The electron affinity, mean nearest-neighbour distance and ionisation energy of 6 sheets that contain molybdenum are listed in the table below. All values were calculated with r2SCAN in the unnamed code.

| crystal | electron affinity (eV) | mean nearest-neighbour distance (Å) | ionisation energy (eV) |
|---|---|---|---|
| WMoSe4 | 3.89 | 2.5412 | 5.4 |
| MoTeSe | 3.89 | 2.6099 | 5.2 |
| MoTe4Br | 4.02 | 2.7567 | 5.3 |
| MoSe2 | 4.04 | 2.5309 | 5.6 |
| MoS2 | 4.43 | 2.4059 | 6.1 |
| Ti2W2MoS10 | 6.12 | 2.4010 | 6.2 |

An inverse relation between mean nearest-neighbour distance and ionisation energy is seen: the crystals with a larger mean nearest-neighbour distance mostly show a lower ionisation energy. One deviation is seen for MoTe4Br compared with MoTeSe: the mean nearest-neighbour distance is larger for MoTe4Br (2.7567 Å) than for MoTeSe (2.6099 Å), whereas the ionisation energy of MoTe4Br (5.3 eV) is higher than that of MoTeSe (5.2 eV). A mean ionisation energy of 5.4 eV is obtained for the 3 crystals that contain selenium, and one of 5.9 eV for the rest.